# Results for crystals that contain oxygen: band gaps

The table lists the band gaps of 8 crystals that contain oxygen, calculated with LDA in Quantum ESPRESSO 7.5. Before the properties were calculated, each structure had been relaxed at the r2SCAN level. Unlike the other columns, the mean atomic mass was derived from the chemical formula rather than from the calculations. These results do not indicate whether every crystal can be made. Some of the structures exist only as theoretical proposals.

| crystal | structure | band gap (eV) | mean atomic mass (u) |
|---|---|---|---|
| Ba2TaSbO6 | P4/mmm | 0.0 | 67 |
| CrPO4 | Cmcm | 0.5 | 24 |
| Ag4SeSO8 | F222 | 0.5 | 48 |
| BaCaTi2O6 | P4/mmm | 1.8 | 37 |
| LiO | P6_3/mmc | 2.1 | 11 |
| Ba2TiSnO6 | P4mm | 2.5 | 54 |
| BaZrAl2O6 | R32 | 3.0 | 38 |
| ZrHfO4 | P2_1 | 3.7 | 56 |

Of the crystals in the table, ZrHfO4 had the largest band gap (3.7 eV) and Ba2TaSbO6 the smallest band gap (0.0 eV). The band gap and the mean atomic mass did not show any consistent trend with respect to each other in this set.